# Crystals of space group Pm that contain selenium: effective hole mass, lattice parameter b and density

Values of effective hole mass, lattice parameter b and density were computed with PBE in CP2K 2026.2 for 11 crystals of space group Pm that contain selenium. They are listed below.

```json
[
  {"crystal": "Zn4TeSeS2", "hole mass (mₑ)": 0.300, "b (Å)": 4.04, "density (g/cm³)": 4.7},
  {"crystal": "Sc3BiTe4Se2", "hole mass (mₑ)": 0.363, "b (Å)": 4.14, "density (g/cm³)": 5.3},
  {"crystal": "Zn2Cd2Se3S", "hole mass (mₑ)": 0.236, "b (Å)": 4.16, "density (g/cm³)": 5.0},
  {"crystal": "Sc2BiSbTe4Se2", "hole mass (mₑ)": 0.294, "b (Å)": 4.18, "density (g/cm³)": 5.6},
  {"crystal": "Sb2As2Te5Se", "hole mass (mₑ)": 0.144, "b (Å)": 4.19, "density (g/cm³)": 5.9},
  {"crystal": "Sc2Sb2Te5Se", "hole mass (mₑ)": 0.511, "b (Å)": 4.21, "density (g/cm³)": 5.5},
  {"crystal": "ScBiSb2Te4Se2", "hole mass (mₑ)": 0.369, "b (Å)": 4.22, "density (g/cm³)": 5.8},
  {"crystal": "Cd4SeS3", "hole mass (mₑ)": 0.282, "b (Å)": 4.25, "density (g/cm³)": 4.8},
  {"crystal": "Bi2Sb2Te5Se", "hole mass (mₑ)": 0.235, "b (Å)": 4.37, "density (g/cm³)": 6.6},
  {"crystal": "Cd3PbSe2S2", "hole mass (mₑ)": 0.883, "b (Å)": 4.38, "density (g/cm³)": 5.2},
  {"crystal": "Cd8Te3Se2S3", "hole mass (mₑ)": 0.143, "b (Å)": 4.45, "density (g/cm³)": 5.1}
]
```

A clear trend of the density with the lattice parameter b is not found for these crystals. The lattice parameter b of Bi2Sb2Te5Se is 4.37 Å and that of Cd3PbSe2S2 is 4.38 Å, almost equal. Their densities differ clearly, 6.6 g/cm³ against 5.2 g/cm³. Averaged over the 4 crystals that contain cadmium, the lattice parameter b is 4.31 Å, compared with 4.19 Å for the remaining crystals.

Volumes calculated with PBE are usually slightly larger than measured ones, which makes the densities slightly too low.